## Density and elastic constant C33 across crystals that contain tellurium

r2SCAN+D3(BJ) calculations in GPAW gave the density and elastic constant C33 listed here for 11 crystals that contain tellurium.

```
crystal     structure  density (g/cm³)  C33 (GPa)
GeBiTe3         P-31m             6.51      24.95
SiBiTe3         P-31m             6.15      25.25
KNaTe          P4/nmm             3.10      31.85
Ga2TeSe        P6_3mc             5.25      32.65
LaInTe3          P3m1             5.55      33.23
ZrTe2       CdI2 type             6.29      38.16
LiInTe2         I-42d             4.82      40.81
TiTe2       CdI2 type             6.27      42.52
Na2Ag2TeSe       P4mm             5.65      64.77
HgCdTe2          P3m1             6.80      73.24
ZnCd2Te2S        P3m1             5.51      93.89
```

At 93.89 GPa, the elastic constant C33 of ZnCd2Te2S is the highest in the table. At 24.95 GPa, that of GeBiTe3 is the lowest. There is no clear link between density and elastic constant C33 here. Similar density does not mean similar elastic constant C33: LaInTe3 and ZnCd2Te2S have 5.55 g/cm³ and 5.51 g/cm³, but 33.23 GPa and 93.89 GPa.